### Computed density of states near the Fermi level and maximum shift of a host atom for boron interstitials in crystals that contain platinum

Listed below are density of states near the Fermi level and maximum shift of a host atom of 7 boron interstitials in crystals that contain platinum. Every value was calculated with PBE using VASP.

```
crystal   crystal structure                                                                     defect  DOS within 0.4 eV of the Fermi level (states/eV per atom)  max. shift of a host atom (Å)
LiPdPt6              P4/mmm                                           B interstitial, cell of 33 atoms                                                       0.99                           0.13
PtSb              NiAs type                                           B interstitial, cell of 33 atoms                                                       0.46                           1.15
PdPtSi2              Pmc2_1                                           B interstitial, cell of 33 atoms                                                       0.29                           1.00
FePt                 P4/mmm  B interstitial, +1.6% biaxial strain in the (001) plane, cell of 33 atoms                                                       0.78                           0.14
MgIn3Pt2                R3m                                           B interstitial, cell of 25 atoms                                                       0.40                           0.64
CaPt2           cubic Laves                                           B interstitial, cell of 25 atoms                                                       0.54                           0.49
Zn2Pt          antifluorite                                           B interstitial, cell of 25 atoms                                                       0.33                           2.58
```

Of the crystals in the table, the B interstitial in Zn2Pt has the largest maximum shift of a host atom, 2.58 Å, and the B interstitial in LiPdPt6 the smallest maximum shift of a host atom, 0.13 Å. A tendency is clear: where the density of states near the Fermi level is higher, the maximum shift of a host atom is mostly smaller. Against the trend, the maximum shift of a host atom of the B interstitial in PtSb (1.15 Å) is larger than that of the B interstitial in PdPtSi2 (1.00 Å), even though the density of states near the Fermi level of the B interstitial in PtSb is higher, 0.46 states/eV per atom against 0.29 states/eV per atom.